Calculated density of states near the Fermi level, defect formation energy, maximum shift of a host atom and outward shift of the neighbours of point defects in crystals that contain carbon

The table lists the density of states near the Fermi level, defect formation energy, maximum shift of a host atom and outward shift of the neighbours of 15 point defects in crystals that contain carbon, which we calculate with PBEsol in VASP.

| crystal | crystal structure | defect | DOS within 0.4 eV of the Fermi level (states/eV per atom) | defect formation energy (eV) | max. shift of a host atom (Å) | mean outward shift of neighbours (Å) |
|---|---|---|---|---|---|---|
| Ti4AlCdC2 | P-6m2 | Cd vacancy, cell of 31 atoms | 0.6 | 1.84 | 0.03 | 0.00 |
| Ta3Nb2C5 | C2/m | Ta-on-Nb antisite, cell of 30 atoms | 0.3 | −0.04 | 0.01 | −0.01 |
| LiC6 | P6/mmm | Li vacancy, −3% biaxial strain in the (0001) plane, cell of 41 atoms | 0.2 | −0.01 | 0.01 | −0.01 |
| Si7Ge6C | R3m | Si vacancy (site 3 of 7), cell of 41 atoms | 0.2 | 0.68 | 0.75 | 0.45 |
| Si3C | P-4m2 | Si-on-C antisite, cell of 32 atoms | 0.1 | −0.79 | 0.35 | 0.35 |
| Hf2Ti2CN3 | R3m | Hf-on-Ti antisite (next to 6 N), cell of 32 atoms | 0.3 | −0.14 | 0.04 | 0.04 |
| ZrC | rock salt | C vacancy, cell of 31 atoms | 0.2 | 1.14 | 0.08 | 0.08 |
| MgZrInC | P-6m2 | Mg-on-In antisite (next to 6 In and 6 Zr), cell of 32 atoms | 0.4 | 1.00 | 0.03 | 0.01 |
| TiCrC2 | R-3m | Cr vacancy, cell of 27 atoms | 0.5 | 4.97 | 0.06 | 0.02 |
| Si4Ge2SnC3 | P3m1 | Si-on-Ge antisite (site 2 of 2), cell of 30 atoms | 0.2 | −0.23 | 0.03 | −0.03 |
| HfTiCN | R3m | Hf vacancy, cell of 27 atoms | 0.2 | 5.79 | 0.10 | 0.08 |
| TiTa2NbC4 | P2/m | Nb vacancy, cell of 31 atoms | 0.3 | 5.50 | 0.11 | 0.03 |
| HfTaNbC3 | Imm2 | Hf-on-Ta antisite, cell of 30 atoms | 0.3 | −0.72 | 0.04 | 0.03 |
| ScNbInC | P-6m2 | In vacancy (next to 6 In and 6 Sc), cell of 31 atoms | 0.4 | 1.73 | 0.04 | 0.01 |
| ScZr2CN2 | P3m1 | N vacancy (next to 6 Zr), cell of 23 atoms | 0.2 | 3.66 | 0.05 | 0.05 |

The table shows a tendency for the outward shift of the neighbours to increase with the maximum shift of a host atom. The Cr vacancy in TiCrC2 departs from this tendency. Its maximum shift of a host atom is larger than that of the Hf-on-Ti antisite in Hf2Ti2CN3 (0.06 Å against 0.04 Å), but its outward shift of the neighbours is smaller (0.02 Å against 0.04 Å). A further exception appears for the Nb vacancy in TiTa2NbC4 and the N vacancy in ScZr2CN2. Although the Nb vacancy in TiTa2NbC4 has the larger maximum shift of a host atom, with 0.11 Å against 0.05 Å for the N vacancy in ScZr2CN2, the calculation gives the Nb vacancy in TiTa2NbC4 an outward shift of the neighbours of 0.03 Å, which is smaller than the 0.05 Å of the N vacancy in ScZr2CN2.

We treat all defects as neutral and compute their energies for atoms exchanged with the pure elements.